Table: minimum optical phonon frequency, elastic constant C33, Young's modulus and elastic constant C13 for crystals of two elements

What follows are 17 crystals of two elements with their minimum optical phonon frequency, elastic constant C33, Young's modulus and elastic constant C13. Every value comes from our own PET-MAD-S 1.6 calculations in UPET 0.3.1.

| crystal | structure | min. optical phonon at Γ (cm⁻¹) | C33 (GPa) | Young's modulus (GPa) | C13 (GPa) |
|---|---|---|---|---|---|
| GeTe | R3m | 111.8 | 32 | 58 | 19.31 |
| CdTe | P3_121 | 26.4 | 72 | 44 | 36.10 |
| Ge9Sn | R3m | 36.9 | 115 | 82 | 30.27 |
| Ge11Pb | P3m1 | 26.8 | 121 | 80 | 27.05 |
| Sc2Ga | P6_3/mmc | 114.3 | 129 | 118 | 35.98 |
| Zr2Ta | P3m1 | 24.3 | 161 | 42 | 73.58 |
| Si11Ge | P3m1 | 62.2 | 194 | 136 | 36.17 |
| V2Al | I4/mmm | 225.9 | 207 | 179 | 98.69 |
| In2O3 | R-3c | 131.1 | 225 | 184 | 113.39 |
| VAl5 | R-3c | 160.3 | 247 | 174 | 60.98 |
| AuRu | WC type | 85.4 | 275 | 109 | 174.74 |
| TeO3 | R-3c | 224.7 | 280 | 247 | 90.20 |
| TaW6 | I4/mmm | 72.7 | 359 | 292 | 144.57 |
| WSi2 | I4/mmm | 274.0 | 491 | 412 | 89.94 |
| ZrN | NiAs type | 169.5 | 524 | 405 | 120.03 |
| NbC | NiAs type | 161.6 | 662 | 383 | 201.51 |
| BN | wurtzite | 462.7 | 1022 | 839 | 44.53 |

On the whole, the minimum optical phonon frequency goes up as the Young's modulus goes up. Expect some exceptions. Take TaW6 (Young's modulus 292 GPa, minimum optical phonon frequency 72.7 cm⁻¹) and VAl5 (Young's modulus 174 GPa, minimum optical phonon frequency 160.3 cm⁻¹). The first has the higher Young's modulus, but its minimum optical phonon frequency is lower, which goes against the trend. The minimum optical phonon frequency ranges from 24.3 cm⁻¹ for Zr2Ta up to 462.7 cm⁻¹ for BN. Averaged over the 4 crystals that contain germanium, the minimum optical phonon frequency is 59.4 cm⁻¹, compared with 164.1 cm⁻¹ for the remaining ones.